### Change in volume per atom, maximum gap near the Fermi level and distance to the site's neighbours of point defects in crystals that contain silicon from calculation

In what follows, 11 point defects in crystals that contain silicon are compared by their change in volume per atom, maximum gap near the Fermi level and distance to the site's neighbours, all calculated with r2SCAN in the unnamed code.

| crystal | crystal structure | defect | change in volume (%) | max. gap near the Fermi level (eV) | mean distance to neighbours (Å) |
|---|---|---|---|---|---|
| Si2Ge3Sn | I-4m2 | As-doped, +1% biaxial strain in the (001) plane, cell of 30 atoms | 0.004 | 0.4 | 2.5664 |
| Zn4SiSnO8 | F-43m | N-doped, cell of 56 atoms | 0.060 | 1.4 | 1.7795 |
| SiGe | P-6m2 | Al-doped, cell of 72 atoms | 0.310 | 0.4 | 2.4382 |
| ZnSiO3 | Imm2 | N-doped, cell of 50 atoms | 0.392 | 1.6 | 1.9618 |
| BaSi2 | Pnma | 6.25% Cl | 0.670 | 0.3 | 3.1539 |
| In2Si2O7 | C2/m | Hg-doped, cell of 33 atoms | 1.131 | 2.7 | 2.3189 |
| ZnCdSi2P4 | I-4 | Sb-doped, cell of 40 atoms | 2.092 | 0.6 | 2.6847 |
| SiC | P6_3mc | Re-doped, cell of 32 atoms | 2.194 | 1.1 | 1.9965 |
| Hf3SiO8 | Immm | Sb-doped, cell of 48 atoms | 2.878 | 2.1 | 2.0909 |
| MgSiO3 | Pnma | S-doped, cell of 40 atoms | 4.510 | 5.1 | 2.1907 |
| SiO2 | P4_12_12 | Pb-doped, cell of 24 atoms | 5.611 | 3.8 | 2.0320 |

Crystals with a larger maximum gap near the Fermi level mostly have a larger change in volume per atom as well. For N-doped Zn4SiSnO8, the maximum gap near the Fermi level of 1.4 eV exceeds the 0.3 eV of BaSi2 with 6.25% Cl, yet its change in volume per atom is smaller, 0.060 % against 0.670 %, contrary to the trend. With 5.611 %, Pb-doped SiO2 has the largest change in volume per atom in the table, and As-doped Si2Ge3Sn has the smallest, at 0.004 %.